UPET calculations with PET-MAD-S 1.6 gave the mean nearest-neighbour distance and surface energy of the 13 films that contain molybdenum set out in the table.

| crystal | crystal structure | film | mean nearest-neighbour distance (Å) | surface energy (J/m²) |
|---|---|---|---|---|
| WMo(110) | CsCl type | 17.9 Å | 2.70 | 3.2 |
| W2Mo(010) | Cmmm | 9.5 Å | 2.64 | 3.8 |
| W6Mo(110) | C2/m | 8.7 Å | 2.62 | 3.8 |
| WMo2(10-10) | CdI2 type | 11.5 Å | 2.61 | 3.3 |
| AlMo3(010) | Immm | 4.4 Å | 2.59 | 2.6 |
| MoSiGe(100) | I4mm | 8.2 Å | 2.58 | 2.4 |
| HfMoP(10-10) | P-62m | 12.0 Å | 2.55 | 2.4 |
| TaMoC2(11-20) | P-6m2 | 8.9 Å | 2.13 | 3.2 |
| ZrMoN2(11-20) | P-6m2 | 4.4 Å | 2.11 | 2.3 |
| WMoC(001) | P2_1/c | 9.1 Å | 2.07 | 3.3 |
| WMo2N3(11-20) | P-6m2 | 4.3 Å | 2.06 | 2.4 |
| In2MoO6(001) | P4_2/mnm | 4.8 Å | 1.96 | 1.6 |
| MoSiC2(11-20) | P3m1 | 4.7 Å | 1.86 | 2.0 |

- The mean nearest-neighbour distance is largest for WMo(110) (2.70 Å) and smallest for MoSiC2(11-20) (1.86 Å).
- On the whole, crystals with a higher surface energy also have a larger mean nearest-neighbour distance. The tendency is not without exceptions.
- WMoC(001) goes against this: its surface energy is higher than that of MoSiGe(100) (3.3 J/m² against 2.4 J/m²), yet its mean nearest-neighbour distance is smaller (2.07 Å against 2.58 Å).
- W6Mo(110) and WMo(110) also break the pattern. Although W6Mo(110) has a higher surface energy than WMo(110) (3.8 J/m² and 3.2 J/m² respectively), its mean nearest-neighbour distance is smaller: 2.62 Å, compared with 2.70 Å.